Calculations with SevenNet-0+D3(BJ) in SevenNet 0.13.0 were carried out for 10 crystals of space group R3 that contain oxygen. The table gives the resulting lattice parameter a and density. The column for mean atomic mass is computed from the formula of each crystal and is independent of the method used. Calculations of this kind do not establish whether all of these crystals can be synthesised, and some of them exist only on paper.

| crystal | mean atomic mass (u) | a (Å) | density (g/cm³) |
|---|---|---|---|
| Zn2HgO3 | 63.22 | 5.8564 | 7.56 |
| LaY2ScO6 | 45.77 | 5.7812 | 5.21 |
| AlGaIn2O6 | 42.23 | 5.2009 | 6.36 |
| ScGa2InO6 | 39.52 | 5.2200 | 5.92 |
| Al3BiO6 | 38.59 | 5.0770 | 6.46 |
| CdPO3 | 38.28 | 5.6205 | 3.78 |
| Y2AlGaO6 | 37.05 | 5.3690 | 5.71 |
| AlGa3O6 | 33.21 | 4.9687 | 5.77 |
| MgZnGe2O6 | 33.09 | 4.9977 | 5.49 |
| ScAlGa2O6 | 30.74 | 5.0343 | 5.12 |

Of the crystals in the table, Zn2HgO3 has the largest lattice parameter a at 5.8564 Å, and AlGa3O6 the smallest at 4.9687 Å. Crystals with a larger lattice parameter a tend to have a higher mean atomic mass as well, although the relation is not strict. The tendency does not hold for CdPO3 and AlGaIn2O6: with 5.6205 Å the lattice parameter a of CdPO3 is larger than the 5.2009 Å of AlGaIn2O6, while the mean atomic mass of CdPO3, 38.28 u, is lower than that of AlGaIn2O6, 42.23 u. The comparison of Y2AlGaO6 with Al3BiO6 gives a further counterexample. Here Y2AlGaO6 has the larger lattice parameter a (5.3690 Å versus 5.0770 Å), and its mean atomic mass, at 37.05 u, is nevertheless lower than the value of 38.59 u for Al3BiO6.